Here are 16 crystals of space group P2/m that contain platinum, each with its formation energy, maximum atomic spin moment, mean nearest-neighbour distance and degree of spin polarisation near the Fermi level. The numbers come from calculations with PBE, run in VASP.

```
crystal,formation energy (eV/atom),max. spin moment of an atom (μB),mean nearest-neighbour distance (Å),degree of spin polarisation (%)
Co3PtTe4,-0.0636,0.7,2.626,5
Mn3Co2Pt5,-0.2458,3.6,2.670,18
MnFe2Pt3,-0.2615,3.6,2.644,21
Mn5Pd3Pt2,-0.2632,3.9,2.704,36
MnNi2Pt,-0.1473,3.4,2.605,36
Fe2NiPt3,-0.1936,3.0,2.666,55
Fe3Pt,-0.0620,2.8,2.506,56
CoCu2Pt,-0.0052,1.7,2.605,57
Ni3Pt,0.0472,0.7,2.499,57
Fe2NiPt,-0.0758,2.8,2.600,59
CoNiPt,-0.0634,1.9,2.547,61
Fe2CoPt,-0.0415,2.8,2.618,66
FeNi2Pt,-0.0966,2.9,2.591,67
Ni2PdPt,-0.0064,0.8,2.632,71
CoNi2Pt,-0.0347,1.8,2.579,72
Ni5Pt,-0.0195,0.7,2.497,75
```

In most cases, the crystals with the higher formation energy show the smaller mean nearest-neighbour distance. Ni2PdPt and FeNi2Pt break the pattern. The formation energy of Ni2PdPt, −0.0064 eV/atom, is higher than the −0.0966 eV/atom of FeNi2Pt. Even so, its mean nearest-neighbour distance is larger: 2.632 Å against 2.591 Å. Mn5Pd3Pt2 has the largest mean nearest-neighbour distance in the table. The smallest belongs to Ni5Pt.